For 10 crystals of three elements, we calculated the density of states near the Fermi level and Fermi velocity with r2SCAN+rVV10, using VASP. The results are given below. The geometries entering these calculations had been relaxed with r2SCAN. The mean atomic mass is not a calculated result but follows directly from the chemical formula.

```
crystal  structure  DOS within 0.2 eV of the Fermi level (states/eV per atom)  mean atomic mass (u)  mean Fermi velocity (×10⁵ m/s)
VGaO2         R-3m                                                      0.649                    38                            3.04
NbGaO2        R-3m                                                      0.357                    49                            5.61
Al2CuRh     P4/mmm                                                      0.281                    55                            7.38
HfTiN2      P4/mmm                                                      0.396                    64                            7.64
FeNi2Pd        R3m                                                      0.956                    70                            3.32
InNi2Cu      F-43m                                                      0.572                    74                            5.87
MgCdAg2    Heusler                                                      0.254                    88                           14.29
NiCuSb2      P-3m1                                                      0.358                    91                            7.71
FePdTe2      P-3m1                                                      0.614                   104                            5.25
TaWMo         Fmm2                                                      0.465                   154                            7.54
```

The density of states near the Fermi level mostly decreases as the Fermi velocity increases. TaWMo departs from this trend. Its Fermi velocity is higher than that of NbGaO2 (7.54 ×10⁵ m/s against 5.61 ×10⁵ m/s), yet its density of states near the Fermi level is higher (0.465 states/eV per atom against 0.357 states/eV per atom). The density of states near the Fermi level is highest for FeNi2Pd (0.956 states/eV per atom) and lowest for MgCdAg2 (0.254 states/eV per atom).